Calculated elastic constant C33, density, formation energy and volume per atom of crystals of four elements

The following table holds the elastic constant C33, density, formation energy and volume per atom of 11 crystals of four elements. All values come from calculations with MACE-MPA-0 in MACE 0.3.16.

| crystal | structure | C33 (GPa) | density (g/cm³) | formation energy (eV/atom) | volume per atom (Å³) |
|---|---|---|---|---|---|
| CoNiPtSi6 | I4mm | 212.46 | 6.2 | -0.416 | 14.2 |
| LaSc2AlO6 | R3 | 208.03 | 4.8 | -3.422 | 12.2 |
| Hf2CoAuSn2 | R3m | 198.79 | 11.4 | -0.471 | 20.7 |
| Li2NbOsN6 | R-3 | 139.09 | 5.1 | 0.209 | 12.3 |
| Ni2Cu3AgSn2 | R3m | 118.78 | 9.2 | 0.051 | 14.8 |
| Al2In3As4P | R3m | 115.37 | 4.6 | -0.322 | 26.3 |
| In6As3P2N | P3m1 | 112.92 | 5.2 | -0.101 | 26.2 |
| GaIn5SbAs5 | P3m1 | 91.63 | 5.3 | -0.233 | 29.7 |
| Li16Nb2P8O | R-3 | 90.61 | 2.1 | -0.830 | 16.0 |
| Zn3HgTe2S2 | P3m1 | 87.62 | 5.6 | -0.440 | 26.4 |
| Sc3CuSe2S3 | P-62m | 46.57 | 2.8 | -1.188 | 30.0 |

The table shows a tendency for the elastic constant C33 to decrease as the volume per atom increases. A comparison of Al2In3As4P and Li16Nb2P8O runs against this tendency. Al2In3As4P has the larger volume per atom of the two (26.3 Å³ against 16.0 Å³), while its elastic constant C33 (115.37 GPa) is higher than that of Li16Nb2P8O (90.61 GPa). CoNiPtSi6 has the highest elastic constant C33 in the table (212.46 GPa), and Sc3CuSe2S3 has the lowest elastic constant C33 (46.57 GPa). The volume per atom barely separates LaSc2AlO6 (12.2 Å³) from Li2NbOsN6 (12.3 Å³), while the elastic constant C33 does: 208.03 GPa against 139.09 GPa. Calculations of this kind leave open whether each crystal can actually be made, and some of the crystals exist only on paper.